# Table of gap between filled and empty levels and maximum atomic spin moment for point defects in crystals that contain hafnium

Below you'll find 12 point defects in crystals that contain hafnium with their gap between filled and empty levels and maximum atomic spin moment. These are calculated values. The method was LDA, run in GPAW. Before these calculations, the structures were relaxed with r2SCAN.

```
crystal	crystal structure	defect	gap between filled and empty levels (eV)	max. spin moment of an atom (μB)
Zr3HfO8	Pmm2	12.5% N	0.5	0.27
ZrHfGe2O8	I-4	F interstitial, cell of 25 atoms	0.3	0.19
HfSnO4	Pmma	12.5% N	0.3	0.30
Zr2HfTiO8	Cmmm	P-doped, cell of 24 atoms	0.2	0.26
HfGeO4	I4_1/a	Ge vacancy, cell of 23 atoms	0.1	0.44
HfSiSn2O8	Immm	Sn vacancy, cell of 23 atoms	0.0	0.36
HfSiC2	P-4m2	B-doped, cell of 32 atoms	0.0	0.10
HfO2	P2_1/c	12.5% N	0.0	0.24
Hf2SiGeO8	I-4	La-doped, cell of 24 atoms	0.0	0.12
Hf2GeSnO8	Pmmm	Hf vacancy (site 2 of 3), cell of 23 atoms	0.0	0.37
Hf2GeSnO6	–	Nb-doped, sheet, cell of 30 atoms	0.0	0.52
HfSiO4	I4_1/amd	25% Na	0.0	0.30
```

Maximum atomic spin moment and gap between filled and empty levels don't seem to be related here in any clear way. Split the table by whether the crystals contain tin. The 4 that do average 0.39 μB in maximum atomic spin moment, the others 0.24 μB.